**Volume per atom and density for a set of crystals that contain germanium**

We used GPAW with WC to calculate the volume per atom and density of 9 crystals that contain germanium. The table shows the values.

| crystal | structure | volume per atom (Å³) | density (g/cm³) |
|---|---|---|---|
| Si2GeSn | Pmm2 | 23.943 | 4.29 |
| CdCu2GeSe4 | I-42m | 22.752 | 5.73 |
| Si5Ge | P-3m1 | 20.524 | 2.87 |
| LaRh2Ge2 | I4/mmm | 18.388 | 8.85 |
| CaBe2Ge2 | P4/nmm | 15.696 | 4.30 |
| TiMoGe2 | P-6m2 | 15.625 | 7.68 |
| Be2CdGe2 | P4/nmm | 15.446 | 5.93 |
| ZrCo6Si2Ge4 | P-6m2 | 12.528 | 8.07 |
| MnCo2Ge | Heusler | 11.437 | 8.91 |

Of all entries, MnCo2Ge has the highest density (8.91 g/cm³). Si5Ge has the lowest (2.87 g/cm³). The volume per atom tends to fall as the density rises. LaRh2Ge2 and Be2CdGe2 go against this tendency. The density of LaRh2Ge2 is higher (8.85 g/cm³ against 5.93 g/cm³), yet its volume per atom is larger (18.388 Å³ against 15.446 Å³). LaRh2Ge2 has a larger volume per atom than Be2CdGe2 but is still denser. The reason is the mass of its atoms. Their mean mass is 98 u, compared with 55 u for Be2CdGe2. The density of Si2GeSn (4.29 g/cm³) is close to that of CaBe2Ge2 (4.30 g/cm³). The volume per atom, however, is 23.943 Å³ for Si2GeSn and 15.696 Å³ for CaBe2Ge2.